Computed formation energy and bulk modulus of crystals of three elements

Using the unnamed code with r2SCAN, the formation energy and bulk modulus were calculated for 11 crystals of three elements, and the table below presents them side by side.

```
crystal,formation energy (eV/atom),bulk modulus (GPa)
NiCu6Pt (Fm-3m),-0.0474,183.6
Cu2GeTe3 (Imm2),-0.1192,55.4
V6SiSn (Pm-3),-0.2786,186.9
TiTaSi2 (R-3m),-0.2793,139.4
TiMo3N4 (Pm-3m),-0.5732,336.1
LiBiTe2 (R-3m),-0.6034,31.9
TiAlRu (I4mm),-0.6770,173.3
TaNbP2 (Pc),-1.0685,205.1
BaHgO2 (R-3m),-1.7780,51.9
HfCd2O4 (Pbam),-2.3029,140.5
CaMnF6 (Fm-3m),-3.2865,64.7
```

- In this table, the bulk modulus and the formation energy show no clear relation to each other.
- The two ends of the table in bulk modulus are TiMo3N4, with 336.1 GPa, and LiBiTe2, with 31.9 GPa, the former having the highest bulk modulus and the latter the lowest bulk modulus.
- Although TiTaSi2 and HfCd2O4 hardly differ in bulk modulus (139.4 GPa and 140.5 GPa), they are clearly apart in formation energy, the values being −0.2793 eV/atom for TiTaSi2 and −2.3029 eV/atom for HfCd2O4.
- The 3 crystals that contain titanium have a mean bulk modulus of 216.3 GPa, compared with 115.0 GPa for the remaining ones.